# Table of lattice parameter a and minimum optical phonon frequency, crystals of the CdI2 type

Calculations with PET-OMat-S in UPET 0.3.1 gave the lattice parameter a and minimum optical phonon frequency shown here. The set covers 12 crystals of the CdI2 type.

```
crystal	a (Å)	min. optical phonon at Γ (cm⁻¹)
AgW2	4.6323	66.1
Nb2W	4.6188	133.0
Ta2W	4.5978	110.8
In2Ni	3.1939	55.9
Ta2B	3.1666	137.7
Ta2N	3.0819	60.7
Ag2F	3.0409	76.7
Al2Pt	2.9659	113.2
Al2Ga	2.9076	60.4
Co2Pd	2.6282	89.9
VMn2	2.5397	-56.4
CoNi2	2.4759	120.8
```

No clear trend links the lattice parameter a to the minimum optical phonon frequency here. Top of the range in lattice parameter a: AgW2, 4.6323 Å. Bottom: CoNi2, 2.4759 Å.

In this table, imaginary frequencies are written as negative numbers. A structure with an imaginary frequency is not stable in this form.